# Table of surface energy and mean nearest-neighbour distance for films with (110) faces that contain tantalum

This table contains 9 films with (110) faces that contain tantalum together with their surface energy and mean nearest-neighbour distance, each calculated with MACE-MPA-0 as implemented in MACE.

| crystal | crystal structure | film | surface energy (J/m²) | mean nearest-neighbour distance (Å) |
|---|---|---|---|---|
| TaWMo(110) | I4mm | 4.5 Å | 2.8 | 2.643 |
| Ta2W(110) | P4/mmm | 6.9 Å | 2.7 | 2.768 |
| TaC(110) | rock salt | 9.5 Å | 2.7 | 2.170 |
| Ta(110) | bcc | 21.1 Å | 2.2 | 2.847 |
| TiTaC2(110) | P4/mmm | 6.6 Å | 2.1 | 2.144 |
| TaNi2(110) | I4/mmm | 9.0 Å | 2.0 | 2.536 |
| TaNbC2(110) | P4/mmm | 4.4 Å | 1.9 | 2.138 |
| Ba2YTaO6(110) | Fm-3m | 8.9 Å | 1.3 | 2.168 |
| TaCrO4(110) | I4_1md | 9.3 Å | 1.2 | 1.929 |

For most pairs of crystals in the table, the one with the larger mean nearest-neighbour distance also has the higher surface energy. An exception is Ta(110): its mean nearest-neighbour distance is larger than that of TaWMo(110) (2.847 Å against 2.643 Å), yet its surface energy is lower (2.2 J/m² against 2.8 J/m²). Among the listed crystals, the surface energy is highest for TaWMo(110) (2.8 J/m²) and lowest for TaCrO4(110) (1.2 J/m²).